This screening covered 8 crystals that contain vanadium. Their band gaps were computed with mBJ in VASP and are collected in the table. The atomic positions and cell shapes had already been relaxed with PBEsol, not with the method used for these calculations. The mean atomic mass is not a calculated result. It follows directly from the chemical formula.

```
crystal	mean atomic mass (u)	band gap (eV)
LiVF3 (R-3)	22.98	4.87
V2CuHO6 (R3)	26.24	0.41
Li2VBiO6 (R3)	36.98	2.10
LaYV2O8 (I-4m2)	38.14	3.91
Ta3VO10 (P-4)	53.84	2.87
Ta3VS10 (P-4)	65.31	0.65
VBiSe4 (Cmcm)	95.97	0.25
Ta3VSe10 (P-4)	98.82	0.32
```

In this set, a higher mean atomic mass generally comes with a smaller band gap, although the relation is not strict. Compare Ta3VO10 and V2CuHO6. The mean atomic mass of Ta3VO10 (53.84 u) is higher than that of V2CuHO6 (26.24 u), but the band gap of Ta3VO10 (2.87 eV) is larger than that of V2CuHO6 (0.41 eV). Replacing one element by the member below it in the same group lowers the band gap at every step: Ta3VO10 2.87 eV, Ta3VS10 0.65 eV, Ta3VSe10 0.32 eV.